Gap between filled and empty levels and maximum atomic spin moment computed for a set of point defects in crystals that contain oxygen

For 11 point defects in crystals that contain oxygen, the gap between filled and empty levels and maximum atomic spin moment were calculated with PBEsol+U in SIESTA 5.4.2 and are given in the table. All crystal structures had previously been relaxed using PBEsol.

```
crystal     crystal structure                                                                               defect  gap between filled and empty levels (eV)  max. spin moment of an atom (μB)
SrTiO3                 I4/mcm                                                  Sr-on-Ti antisite, cell of 40 atoms                                      0.51                              0.41
HfTiO4                     Cm                                                                               25% Nb                                      0.17                              0.43
ScAlCu2O4                P2/m                                                     O interstitial, cell of 33 atoms                                      0.45                              0.43
Sr2TiO4                  Immm  O vacancy (site 3 of 3), −0.75% biaxial strain in the (100) plane, cell of 34 atoms                                      0.07                              0.43
V2CuO6                    P-1                                            O vacancy (site 3 of 3), cell of 35 atoms                                      0.02                              0.52
TiSiO4                   P321                                                                              4.17% N                                      0.00                              0.81
BaTiO3                   Amm2                                                            V-doped, cell of 30 atoms                                      0.99                              0.94
NiS2O8                     R3                                                           Cl-doped, cell of 33 atoms                                      0.03                              1.41
Na3In2CoO6               C2/m                                                                              16.7% N                                      0.18                              2.47
LaYCuAuO4               P-6m2                                                           Mn-doped, cell of 48 atoms                                      0.65                              4.07
La2AlFeO6                 R-3                                                           Si-doped, cell of 40 atoms                                      0.00                              4.16
```

In this set, the maximum atomic spin moment does not follow the gap between filled and empty levels in any clear way.